This data set contains 17 crystals that contain silicon. For each, the unnamed code with r2SCAN+rVV10 provides the calculated formation energy, density and mean nearest-neighbour distance.

| crystal | structure | formation energy (eV/atom) | density (g/cm³) | mean nearest-neighbour distance (Å) |
|---|---|---|---|---|
| ZrPtSi2Ge2 | C2 | -0.14 | 8.24 | 2.6134 |
| Ni3Si | Cu3Au type | -0.45 | 8.22 | 2.4434 |
| Ru6MoSi6 | P6/mmm | -0.24 | 7.98 | 2.4094 |
| ThHfSi2O8 | I-4m2 | -3.52 | 6.84 | 1.7345 |
| SiSn3C2 | P3m1 | 0.46 | 6.02 | 2.1238 |
| Co3RuSi8 | C2/m | -0.38 | 5.34 | 2.3020 |
| ZnSiSb2 | R3m | 0.08 | 5.12 | 2.5747 |
| Si6PbC7 | R3m | 0.03 | 4.83 | 1.8965 |
| Nb2Si3C5 | Imm2 | 0.07 | 4.63 | 1.9279 |
| Zn2SiSnP4 | I-4 | -0.32 | 4.06 | 2.3171 |
| SiGe | Imm2 | 0.01 | 3.95 | 2.3715 |
| NbSi5C6 | P3m1 | -0.20 | 3.86 | 1.9054 |
| SrSi2 | P4_332 | -0.45 | 3.45 | 2.6741 |
| Cr2SiGeS6 | R3 | -0.83 | 3.44 | 2.2394 |
| SiGeP2 | P3m1 | -0.06 | 2.90 | 2.2920 |
| SrSiP2 | P3m1 | -0.24 | 2.82 | 2.3648 |
| SnSiO4 | P6_3mc | -2.15 | 2.64 | 1.6555 |

We see no clear link between the formation energy and the density across this table.